# Calculated band gap and volume per atom of crystals of space group I-4m2 that contain selenium

None of the numbers below were measured. The band gap and volume per atom of these 8 crystals of space group I-4m2 that contain selenium were calculated with r2SCAN in VASP. The mean atomic mass is simply worked out from the formula, not calculated like the other properties.

| crystal | band gap (eV) | mean atomic mass (u) | volume per atom (Å³) |
|---|---|---|---|
| GeBiSbSe4 | 0.000 | 102.75 | 26.99 |
| GeSb2Se4 | 0.000 | 90.29 | 26.09 |
| SnAs2Se4 | 0.000 | 83.49 | 24.41 |
| Ga2GeTe2Se2 | 0.000 | 89.32 | 24.66 |
| Cd3Hg2Te4Se | 0.308 | 132.78 | 34.03 |
| RbMg2AsSe | 0.988 | 57.59 | 32.02 |
| ZnCd4Se5 | 1.105 | 90.99 | 27.58 |
| BeCd2Te2Se | 1.415 | 94.67 | 28.74 |

- Split the table in two. The 3 crystals that contain germanium average 0.000 eV in band gap, the others 0.763 eV.
- Look down the table and a trend appears: crystals whose band gap is larger usually have a volume per atom that is larger.
- The trend does not hold for ZnCd4Se5 and Cd3Hg2Te4Se. With 1.105 eV against 0.308 eV, ZnCd4Se5 is the one whose band gap is larger, but its volume per atom is smaller (27.58 Å³ against 34.03 Å³).